For each of 15 antimony-doped crystals, the table gives the substitution energy and maximum gap near the Fermi level as calculated with PBEsol in VASP 6.6.1.

```
crystal     crystal structure                                                               defect  substitution energy (eV)  max. gap near the Fermi level (eV)
Mg2MnSe3                 Immm                                           Sb-doped, cell of 36 atoms                     2.706                                0.67
NaPt2Se3               P6_3mc                                           Sb-doped, cell of 24 atoms                     1.076                                0.33
Cd4Te3Se                 Pmm2                                           Sb-doped, cell of 32 atoms                     1.836                                0.36
Be3CdSe3S                 R3m                                           Sb-doped, cell of 32 atoms                     3.112                                1.51
GeO2                 P4_2/mnm                                           Sb-doped, cell of 24 atoms                     2.353                                0.76
SiO2                 P4_32_12                                           Sb-doped, cell of 24 atoms                     6.152                                3.22
HfPbO3                   Pbam                                           Sb-doped, cell of 40 atoms                     1.898                                2.06
Mg4Se3S                    Pm                                           Sb-doped, cell of 32 atoms                     3.767                                1.45
Ge3Sn3N8                   C2                                           Sb-doped, cell of 28 atoms                     2.478                                0.22
Ga5As4P                   R3m                                           Sb-doped, cell of 30 atoms                     0.630                                0.44
MgCdSiSnO6                 R3                                           Sb-doped, cell of 40 atoms                     6.159                                1.61
Si3Ge7                    R3m                                           Sb-doped, cell of 30 atoms                     0.926                                0.21
KMgF3        cubic perovskite                                           Sb-doped, cell of 40 atoms                     8.805                                4.69
GaAlAs2                   R3m                                           Sb-doped, cell of 28 atoms                     0.609                                0.80
MgF2                 P4_2/mnm  Sb-doped, −2.4% biaxial strain in the (001) plane, cell of 24 atoms                     7.617                                3.03
```

The substitution energy and the maximum gap near the Fermi level tend to move together in this set: crystals with a higher substitution energy usually have a larger maximum gap near the Fermi level. Sb-doped Ge3Sn3N8 does not follow this: its substitution energy is higher than that of Sb-doped GaAlAs2 (2.478 eV against 0.609 eV), yet its maximum gap near the Fermi level is smaller (0.22 eV against 0.80 eV). The same kind of exception appears when I compare Sb-doped Mg2MnSe3 with Sb-doped HfPbO3. The substitution energy of Sb-doped Mg2MnSe3 is 2.706 eV and that of Sb-doped HfPbO3 is 1.898 eV, so Sb-doped Mg2MnSe3 has the higher substitution energy. Even so, the maximum gap near the Fermi level of Sb-doped Mg2MnSe3 (0.67 eV) is smaller than that of Sb-doped HfPbO3 (2.06 eV). The highest substitution energy in the table belongs to Sb-doped KMgF3 (8.805 eV), the lowest to Sb-doped GaAlAs2 (0.609 eV). Crystals that contain magnesium (5 of them) average 5.811 eV in substitution energy, while the others average 2.107 eV.

The defects carry no charge, and each energy is for exchange of atoms with the pure elements.